### Calculated density and volume per atom for crystals that contain vanadium

For this report, 8 crystals that contain vanadium were studied. Their density and volume per atom, as calculated with PBEsol in GPAW 26.7.0, are shown in the table. It should be said that the mean atomic mass is taken from the formula and not from the calculations.

| crystal | structure | density (g/cm³) | volume per atom (Å³) | mean atomic mass (u) |
|---|---|---|---|---|
| TaVN2 | P-6 | 10.62 | 10.16 | 65.0 |
| VRuN | P4/nmm | 8.90 | 10.32 | 55.3 |
| TaVSi2Ge2 | C2 | 8.32 | 14.41 | 72.2 |
| TaV3B4 | Imm2 | 8.21 | 9.53 | 47.1 |
| HfVO4 | Pmn2_1 | 6.49 | 12.52 | 48.9 |
| VCoSi | P-62m | 6.48 | 11.79 | 46.0 |
| Na2VBiO6 | R3 | 5.67 | 11.76 | 40.2 |
| VP2 | C2/m | 4.68 | 13.36 | 37.6 |

When the crystals are compared, those with a higher mean atomic mass usually also show a higher density, though there may be exceptions. TaVSi2Ge2 and TaVN2 go against this tendency. TaVSi2Ge2 has the higher mean atomic mass of the two (72.2 u against 65.0 u), but its density (8.32 g/cm³) is lower than that of TaVN2 (10.62 g/cm³). It may seem surprising that TaVSi2Ge2 is less dense than TaVN2 while having the heavier atoms. The explanation is the volume per atom, which is 14.41 Å³ for TaVSi2Ge2 and 10.16 Å³ for TaVN2. Density is the mean atomic mass divided by this volume, and the larger volume outweighs the higher mass.